**Computed formation energy and volume per atom for crystals of space group R3m that contain nitrogen**

With PET-MAD-S 1.6 in UPET 0.3.1, the formation energy and volume per atom were calculated for 15 crystals of space group R3m that contain nitrogen, and the table collects the results. The mean atomic mass comes from the formula, not from the calculations.

| crystal | formation energy (eV/atom) | volume per atom (Å³) | mean atomic mass (u) |
|---|---|---|---|
| Ga2SbN | 0.12 | 19.156 | 68.80 |
| Ti4NbC2N3 | -1.51 | 10.064 | 35.04 |
| Ga5As2P2N | -0.33 | 19.331 | 57.44 |
| NaAsIN | 0.05 | 19.755 | 59.70 |
| Sc2AlGaN4 | -1.49 | 10.030 | 30.33 |
| TiWCN | -0.77 | 10.086 | 64.43 |
| Ga7P3N4 | -0.35 | 14.850 | 45.50 |
| Ga4As2PN | -0.28 | 19.133 | 59.21 |
| Cu2HN | 0.55 | 9.457 | 35.53 |
| Sc4GaN5 | -1.60 | 13.815 | 31.96 |
| ZrTi2MoN4 | -1.51 | 10.281 | 42.37 |
| ZrHfSiN | -1.18 | 15.295 | 77.95 |
| GaB4P2N3 | -0.40 | 9.390 | 21.69 |
| CaScTlN2 | -0.96 | 16.014 | 63.49 |
| Al4GaN5 | -1.44 | 10.629 | 24.77 |

Crystals with a larger volume per atom tend to have a higher mean atomic mass as well. The tendency does not hold for Ga5As2P2N and TiWCN: the volume per atom of Ga5As2P2N is larger (19.331 Å³ against 10.086 Å³), but its mean atomic mass, 57.44 u, is lower than that of TiWCN, 64.43 u. The comparison of NaAsIN with ZrHfSiN runs counter to the tendency as well: a larger volume per atom, 19.755 Å³ as opposed to 15.295 Å³, goes with a mean atomic mass that is lower, 59.70 u as opposed to 77.95 u. Nearly equal in volume per atom (10.030 Å³ and 10.086 Å³), Sc2AlGaN4 and TiWCN differ clearly in mean atomic mass (30.33 u and 64.43 u). Of the crystals listed, NaAsIN has the largest volume per atom, at 19.755 Å³, and GaB4P2N3 the smallest volume per atom, at 9.390 Å³. Calculations of this kind do not show whether all of these crystals can be made, and some exist only on paper.